Crystals of the Cu3Au type: elastic constant C44, elastic constant C12 and formation energy

Using GPAW 26.7.0 and PBEsol, the elastic constant C44, elastic constant C12 and formation energy were calculated for 10 crystals of the Cu3Au type, as listed in the table below. Unlike the other columns, the mean atomic mass is not computed but simply read off from the formula.

| crystal | C44 (GPa) | C12 (GPa) | formation energy (eV/atom) | mean atomic mass (u) |
|---|---|---|---|---|
| InIr3 | 141.1 | 243.9 | 0.1499 | 172.9 |
| NiMo3 | 148.3 | 233.1 | 0.0902 | 86.6 |
| AuPt3 | 80.8 | 225.6 | 0.0658 | 195.6 |
| FeCo3 | 151.8 | 193.1 | 0.0247 | 58.2 |
| GaNi3 | 129.2 | 179.0 | -0.3164 | 61.5 |
| HfCo3 | 118.7 | 172.1 | -0.2238 | 88.8 |
| Cd3Au | 8.8 | 74.4 | -0.1078 | 133.6 |
| YSn3 | 33.1 | 58.4 | -0.5203 | 111.3 |
| ScIn3 | 27.1 | 48.1 | -0.3843 | 97.4 |
| NaTl3 | 12.5 | 25.9 | -0.0875 | 159.0 |

- A higher elastic constant C44 tends to come with a higher elastic constant C12 in this table.
- It does not hold for FeCo3 and InIr3. Here the crystal with the higher elastic constant C44, FeCo3 (151.8 GPa against 141.1 GPa), is also the one whose elastic constant C12 is lower (193.1 GPa against 243.9 GPa).
- The highest elastic constant C12 belongs to InIr3, and the lowest to NaTl3.